# Crystals of space group P6_3/mmc that contain indium: maximum zone-centre phonon frequency without LO shift and mean nearest-neighbour distance from calculation

The maximum zone-centre phonon frequency without LO shift and mean nearest-neighbour distance shown for these 11 crystals of space group P6_3/mmc that contain indium are calculated values, obtained with PET-OMat-S in UPET 0.3.1.

```
crystal  max. phonon at Γ, no LO shift (cm⁻¹)  mean nearest-neighbour distance (Å)
In                                        100                                 3.38
GdInPb                                    119                                 3.21
InAu2                                     134                                 2.84
ScInCu                                    253                                 2.78
AlInS3                                    431                                 2.44
Nb2InC                                    623                                 2.41
YIn3C3                                    550                                 2.34
TiIn3C3                                   683                                 2.27
ScInO3                                    620                                 2.11
AlInO3                                    743                                 1.96
InCuO2                                    679                                 1.94
```

Where the maximum zone-centre phonon frequency without LO shift is higher, the mean nearest-neighbour distance is usually smaller. One pair that goes against it is Nb2InC and YIn3C3. Although Nb2InC has the higher maximum zone-centre phonon frequency without LO shift, 623 cm⁻¹ compared with 550 cm⁻¹, its mean nearest-neighbour distance of 2.41 Å is larger than the 2.34 Å of YIn3C3. The largest mean nearest-neighbour distance in the table belongs to In, at 3.38 Å, and the smallest mean nearest-neighbour distance to InCuO2, at 1.94 Å.